### Computed mean nearest-neighbour distance, layer spacing and energy above the bulk of sheets that contain antimony

The table below contains 14 sheets that contain antimony. For each of them it gives the mean nearest-neighbour distance, layer spacing and energy above the bulk, which were calculated with PET-OMAD-S+D3(BJ) using UPET.

| crystal | form | mean nearest-neighbour distance (Å) | layer spacing (Å) | energy above the bulk (J/m²) |
|---|---|---|---|---|
| YBi2SbS6 | 2 layers | 2.6512 | 8.8736 | 0.530 |
| Sb2S3 | 2 layers | 2.6801 | 8.8844 | 0.587 |
| Sb4SeS5 | 2 layers | 2.6828 | 8.9493 | 0.600 |
| Bi2Sb2Te2SeS3 | 2 layers | 2.7616 | 9.2586 | 0.633 |
| Sb2TeSeS | 3 layers | 2.7912 | 9.2667 | 0.708 |
| BiSb3Te3Se3 | 2 layers | 2.8491 | 9.5149 | 0.724 |
| SbAsTe2Se | 2 layers | 2.8498 | 9.4350 | 0.768 |
| Sb2Te2S | 2 layers | 2.8663 | 9.4793 | 0.807 |
| BiSbTe2S | 3 layers | 2.9025 | 9.5276 | 0.917 |
| BiSb3Te6 | 2 layers | 2.9927 | 9.8024 | 0.790 |
| BiSb5Te9 | 2 layers | 2.9944 | 9.7934 | 0.804 |
| Sb2Te3 | 3 layers | 2.9955 | 9.7387 | 0.821 |
| BiSbTe3 | 2 layers | 3.0191 | 9.8579 | 0.767 |
| Bi3SbTe6 | 2 layers | 3.0251 | 9.8773 | 0.740 |

- Looking at the layer spacing and the mean nearest-neighbour distance side by side, the two tend to rise together.
- Not every pair follows the trend. BiSb3Te6, whose layer spacing is larger than that of Sb2Te3 (9.8024 Å versus 9.7387 Å), has a mean nearest-neighbour distance of 2.9927 Å, which is smaller than the 2.9955 Å found for Sb2Te3.
- Bi3SbTe6 has the largest mean nearest-neighbour distance in this set, 3.0251 Å, while YBi2SbS6 has the smallest, 2.6512 Å.